Maximum zone-centre phonon frequency without LO shift and lattice parameter a across crystals of space group P4/nmm that contain tellurium

The table below has 7 crystals of space group P4/nmm that contain tellurium in it. The columns are maximum zone-centre phonon frequency without LO shift and lattice parameter a. None of it is measured. It all comes from PBE runs in VASP 6.6.1.

```
crystal,"max. phonon at Γ, no LO shift (cm⁻¹)",a (Å)
NaAgTe,132.91,4.58
NaCuTe,153.95,4.41
LaCuTeO,391.41,4.19
ZrSnTe,205.38,4.11
NaAuTe,143.60,4.62
NaLiTe,351.87,4.54
RbCuTe,114.40,4.72
```

The maximum zone-centre phonon frequency without LO shift and the lattice parameter a mostly pull in opposite directions. The crystals with the higher maximum zone-centre phonon frequency without LO shift tend to have the smaller lattice parameter a. The trend isn't perfect. Compare LaCuTeO with ZrSnTe. Maximum zone-centre phonon frequency without LO shift: 391.41 cm⁻¹ and 205.38 cm⁻¹. Lattice parameter a: 4.19 Å and 4.11 Å. So LaCuTeO has the higher maximum zone-centre phonon frequency without LO shift, but its lattice parameter a is larger. Split the table. The 4 crystals that contain sodium have a mean lattice parameter a of 4.54 Å. The others have 4.34 Å.